**Data set of elastic constant C11, elastic constant C13 and density for crystals of space group P3m1**

The table below contains 7 crystals of space group P3m1. For each of them it gives the elastic constant C11, elastic constant C13 and density, which were calculated with Stillinger-Weber using LAMMPS 22 Jul 2025.

| crystal | C11 (GPa) | C13 (GPa) | density (g/cm³) |
|---|---|---|---|
| Zn3TeS2 | 190.36 | 69 | 4.691 |
| Zn3CdS4 | 128.50 | 57 | 4.325 |
| Zn5CdS6 | 116.09 | 59 | 4.250 |
| Zn3CdSe4 | 112.61 | 38 | 5.419 |
| Cd3SeS2 | 111.47 | 30 | 5.161 |
| Zn2CdTe2Se | 83.76 | 39 | 5.698 |
| Zn3CdTe4 | 83.60 | 33 | 5.725 |

As a general tendency, the density is lower where the elastic constant C11 is higher. Not every pair follows the trend. Zn3TeS2, whose elastic constant C11 is higher than that of Zn5CdS6 (190.36 GPa versus 116.09 GPa), has a density of 4.691 g/cm³, which is higher than the 4.250 g/cm³ found for Zn5CdS6. For the 4 crystals in the table that contain sulfur, the density averages 4.607 g/cm³, while the remaining crystals average 5.614 g/cm³.